**Calculated minimum direct gap, volume per atom and elastic constant C44 for a set of crystals that contain aluminium**

Tabulated are calculated minimum direct gap, volume per atom and elastic constant C44 (rSCAN, GPAW 26.7.0) for 6 crystals that contain aluminium.

```
crystal             minimum direct gap (eV)  volume per atom (Å³)  C44 (GPa)
AlN (rock salt)                         6.5                 8.234        337
AlAs (zinc blende)                      2.6                22.888         58
AlSb (zinc blende)                      2.0                29.347         42
Al4AsP3 (I-42m)                         1.9                21.046         65
ScAlN2 (P4/mmm)                         1.1                 9.972        220
YAlN2 (P4/mmm)                          0.9                12.004        161
```

Ordering by volume per atom reverses the sequence obtained by elastic constant C44, without exception. The elastic constant C44 is highest for AlN, at 337 GPa, and lowest for AlSb, at 42 GPa.